**Calculated band gap and ionisation energy of single layers that contain sulfur**

Here we look at 8 single layers that contain sulfur. For each one, PBE0@PBE calculations in GPAW gave the band gap and ionisation energy shown in the table. The structures used here come from an earlier relaxation with PBE, a different method.

```
crystal     band gap (eV)  ionisation energy (eV)
Sb4Te5S              1.88                    5.60
AgBP2S6              3.04                    6.83
AlGa2Se2S            3.64                    6.82
Hf3TeSe4S            1.89                    6.10
Zr2PtSe3S3           2.22                    6.43
Hf3TeSe2S3           2.21                    6.45
Bi2S3                2.31                    7.21
Sb4Te2Se3S           1.39                    5.68
```

There is a clear tendency in the table. Crystals whose ionisation energy is higher usually have a band gap that is larger. Not every pair follows this. For Bi2S3 and AlGa2Se2S the ionisation energy is 7.21 eV and 6.82 eV, and the band gap is 2.31 eV and 3.64 eV, so Bi2S3 has the higher ionisation energy but the smaller band gap. Among these crystals, Sb4Te2Se3S has the smallest band gap (1.39 eV) and AlGa2Se2S the largest (3.64 eV).